Calculated mean nearest-neighbour distance and maximum zone-centre phonon frequency without LO shift of crystals of three elements

We calculated the mean nearest-neighbour distance and maximum zone-centre phonon frequency without LO shift for 20 crystals of three elements using PBEsol in CP2K, and the results are gathered in the table. No calculation is behind the mean atomic mass. It is fixed by the composition given in the formula.

```
crystal            mean atomic mass (u)  mean nearest-neighbour distance (Å)  max. phonon at Γ, no LO shift (cm⁻¹)
Sc2AlN3 (Immm)                     26.5                                 2.13                                624.73
InCuO2 (P6_3/mmc)                  52.6                                 1.92                                711.34
NbBiO4 (Cmmm)                      61.0                                 2.05                                730.93
ZrPb2O6 (P-3m1)                    66.8                                 2.25                                510.58
AlGa4As5 (I-4)                     68.0                                 2.47                                342.82
SiGe2Sn (P-4m2)                    73.0                                 2.51                                352.65
WMoN2 (P3m1)                       77.0                                 1.98                                752.50
ZrHfSe4 (P-4m2)                    97.6                                 2.67                                230.97
CuAsTe2 (R-3m)                     98.4                                 2.81                                172.30
KPb2Br5 (I4/mcm)                  106.6                                 3.06                                141.21
Ni2AuSn (Heusler)                 108.3                                 2.66                                195.22
CaRu4Sb12 (Im-3)                  112.1                                 2.70                                227.22
Hf3PbSe8 (Cmmm)                   114.5                                 2.63                                236.53
Ge2SnPb (P-4m2)                   117.8                                 2.72                                201.82
Ga2PbTe4 (I-4m2)                  122.4                                 2.79                                218.91
Cd4HgTe5 (R3m)                    128.8                                 2.83                                160.94
Ag2HgSn (F-43m)                   133.8                                 3.00                                100.25
CdPbTe2 (R-3m)                    143.7                                 3.09                                112.02
Pb3TeSe2 (P-3m1)                  151.2                                 3.13                                140.49
Pb4Te3Se (Pm-3m)                  161.3                                 3.23                                 90.65
```

The maximum zone-centre phonon frequency without LO shift spans a range from 90.65 cm⁻¹ for Pb4Te3Se up to 752.50 cm⁻¹ for WMoN2, which mark the lowest and highest values in the set. Looking down the table, you will see that a smaller mean nearest-neighbour distance mostly comes with a higher maximum zone-centre phonon frequency without LO shift, although not in every case. A case that breaks the pattern is CaRu4Sb12. Its maximum zone-centre phonon frequency without LO shift of 227.22 cm⁻¹ is higher than the 195.22 cm⁻¹ of Ni2AuSn, and yet its mean nearest-neighbour distance, at 2.70 Å, is larger than the 2.66 Å of Ni2AuSn. Pb3TeSe2 is another exception. Its maximum zone-centre phonon frequency without LO shift is higher than that of Ag2HgSn (140.49 cm⁻¹ against 100.25 cm⁻¹), yet its mean nearest-neighbour distance, at 3.13 Å, is larger than the 3.00 Å of Ag2HgSn. Among these crystals, 3 contain oxygen. Their mean maximum zone-centre phonon frequency without LO shift is 650.95 cm⁻¹, while the rest have a mean maximum zone-centre phonon frequency without LO shift of 253.01 cm⁻¹.